Here are 8 lithium vacancies with their density of states near the Fermi level, outward shift of the neighbours and defect formation energy. Every value comes from an r2SCAN calculation run in the unnamed plane-wave code.

<table>
<tr><th>crystal</th><th>crystal structure</th><th>defect</th><th>DOS within 0.4 eV of the Fermi level (states/eV per atom)</th><th>mean outward shift of neighbours (Å)</th><th>defect formation energy (eV)</th></tr>
<tr><td>LiHg3</td><td>P6_3/mmc</td><td>Li vacancy, +1.2% biaxial strain in the (0001) plane, cell of 23 atoms</td><td>0.3</td><td>0.0</td><td>0.187</td></tr>
<tr><td>LiTiO2</td><td>R-3m</td><td>Li vacancy, cell of 27 atoms</td><td>0.4</td><td>0.1</td><td>1.454</td></tr>
<tr><td>LiFeP</td><td>P4/nmm</td><td>Li vacancy, cell of 23 atoms</td><td>0.7</td><td>0.0</td><td>1.684</td></tr>
<tr><td>Li2In2Ag</td><td>R3m</td><td>Li vacancy (8-fold site), cell of 34 atoms</td><td>0.2</td><td>-0.2</td><td>0.587</td></tr>
<tr><td>Li</td><td>bcc</td><td>Li vacancy, cell of 53 atoms</td><td>0.4</td><td>-0.2</td><td>0.602</td></tr>
<tr><td>Li7Mg</td><td>P-6m2</td><td>Li vacancy (site 3 of 3), cell of 47 atoms</td><td>0.4</td><td>0.0</td><td>0.787</td></tr>
<tr><td>Li7Sn2</td><td>Cmmm</td><td>Li vacancy (site 1 of 6), cell of 35 atoms</td><td>0.2</td><td>-0.2</td><td>0.269</td></tr>
<tr><td>Li7Pb2</td><td>Cmmm</td><td>Li vacancy (site 1 of 6), cell of 35 atoms</td><td>0.2</td><td>-0.2</td><td>0.243</td></tr>
</table>

No crystal in the table exceeds the defect formation energy of the Li vacancy in LiFeP, at 1.684 eV, and none falls below that of the Li vacancy in LiHg3, at 0.187 eV. Here defect formation energy and density of states near the Fermi level go hand in hand. Where the defect formation energy is higher, the density of states near the Fermi level is usually higher too. Compare the Li vacancy in Li2In2Ag with the Li vacancy in LiHg3. The Li vacancy in Li2In2Ag has a higher defect formation energy, 0.587 eV against 0.187 eV, and still its density of states near the Fermi level, at 0.2 states/eV per atom, is lower than that of the Li vacancy in LiHg3, at 0.3 states/eV per atom. The defect energies are for neutral defects, with atoms exchanged with the pure elements.